### Net spin moment per atom, formation energy and degree of spin polarisation near the Fermi level of crystals that contain manganese: Calculated Values

For 11 crystals that contain manganese, the net spin moment per atom, formation energy and degree of spin polarisation near the Fermi level were calculated with PBE using VASP 6.6.1, and the table gives the results.

| crystal | net moment per atom (μB) | formation energy (eV/atom) | degree of spin polarisation (%) |
|---|---|---|---|
| MnRuP2 (Pmc2_1) | 0.1 | -0.6007 | 24 |
| MnAlRu6 (P4/mmm) | 0.1 | 0.0032 | 6 |
| Mn2AlC2 (Cmmm) | 0.2 | 0.3863 | 4 |
| MnSnBi2O6 (Cm) | 0.5 | -1.3118 | 17 |
| NbMn2Al (Heusler) | 0.5 | -0.2869 | 97 |
| Sr2MnCoO5 (P4/mmm) | 0.6 | -2.0651 | 76 |
| MnRu3 (Cmmm) | 1.0 | 0.3951 | 11 |
| MnFe2Ni5 (Pmmm) | 1.5 | -0.0441 | 57 |
| Mn3Co3Pt2 (P-4m2) | 1.8 | -0.0569 | 7 |
| MnFePd2 (I-4m2) | 1.9 | -0.0550 | 60 |
| MnFeCo2 (P2/m) | 2.2 | 0.0584 | 5 |

The formation energy ranges from -2.0651 eV/atom for Sr2MnCoO5 to 0.3951 eV/atom for MnRu3. Where the degree of spin polarisation near the Fermi level is higher, the formation energy is usually lower. The tendency fails for MnFePd2 and MnSnBi2O6. Although MnFePd2 has the higher degree of spin polarisation near the Fermi level, 60 % against 17 %, its formation energy of -0.0550 eV/atom is higher than the -1.3118 eV/atom of MnSnBi2O6.